**Results for crystals of two elements: effective hole mass, effective electron mass and mean nearest-neighbour distance**

Using LAK in VASP, we obtain the effective hole mass, effective electron mass and mean nearest-neighbour distance of 18 crystals of two elements. The table below lists the results.

```
crystal             hole mass (mₑ)  electron mass (mₑ)  mean nearest-neighbour distance (Å)
V2O5 (Pmmn)                    2.3                2.72                                 1.71
Si3N4 (P6_3/m)                 1.0                0.51                                 1.73
SiO2 (rutile)                  1.3                0.44                                 1.76
Ge3C5 (P-43m)                  0.4                0.31                                 1.80
TeO2 (P4_12_12)                2.1                0.98                                 1.89
AlN (wurtzite)                 0.7                0.32                                 1.89
GaN (wurtzite)                 0.5                0.19                                 1.97
ZrO2 (fluorite)                0.7                0.92                                 2.22
PbF2 (P4_12_12)                2.6                0.69                                 2.36
AlP (wurtzite)                 0.5                0.34                                 2.38
AlAs (Pa-3)                    0.2                0.11                                 2.42
AlAs (wurtzite)                0.3                0.33                                 2.48
GaAs (zinc blende)             0.1                0.06                                 2.49
InP (wurtzite)                 0.2                0.10                                 2.59
CdSe (wurtzite)                0.3                0.11                                 2.70
CsF (rock salt)                1.9                0.41                                 3.00
PbBr2 (P4_2/mnm)               1.3                0.54                                 3.07
KI (CsCl type)                 0.9                0.31                                 3.72
```

V2O5 has the largest effective electron mass in the table, 2.72 mₑ, and GaAs has the smallest, 0.06 mₑ. In most cases, a crystal with a larger effective electron mass also has a larger effective hole mass. The tendency does not hold for ZrO2 and CsF. With 0.92 mₑ against 0.41 mₑ, ZrO2 has the larger effective electron mass, yet its effective hole mass is smaller: 0.7 mₑ against 1.9 mₑ.